Results for crystals of space group F-43m: mean nearest-neighbour distance and Debye temperature

Below are the mean nearest-neighbour distance and Debye temperature of 14 crystals of space group F-43m. All values were calculated at the PBEsol level with the unnamed code.

```
crystal,mean nearest-neighbour distance (Å),elastic Debye temperature (K)
CdAu5,2.8596,155
PtTeS,2.4849,191
Ga7InSb8,2.6593,236
MgIn4HgS8,2.5348,256
ReTeS,2.4832,271
LiInCo4Se8,2.3907,285
Fe2CoPb,2.5997,286
TiNbMo2,2.7374,348
Fe2RuSn,2.6200,367
TaVRuW,2.6790,373
MnCoIrSi,2.5078,403
FeCoRuGe,2.5105,418
TiNbRuMo,2.7048,439
Li2ZnAl,2.6601,491
```

The highest Debye temperature in the table belongs to Li2ZnAl (491 K), and the lowest to CdAu5 (155 K). Within this table, knowing the mean nearest-neighbour distance of a crystal tells one little about its Debye temperature. Ga7InSb8 and Li2ZnAl have nearly the same mean nearest-neighbour distance (2.6593 Å and 2.6601 Å), but clearly different Debye temperatures (236 K and 491 K). Of the crystals listed, 4 contain ruthenium. Their mean Debye temperature is 399 K, while the others have a mean of 292 K. As a caveat, the calculations do not demonstrate that all of these crystals can be produced. Some of them have so far been described only on paper.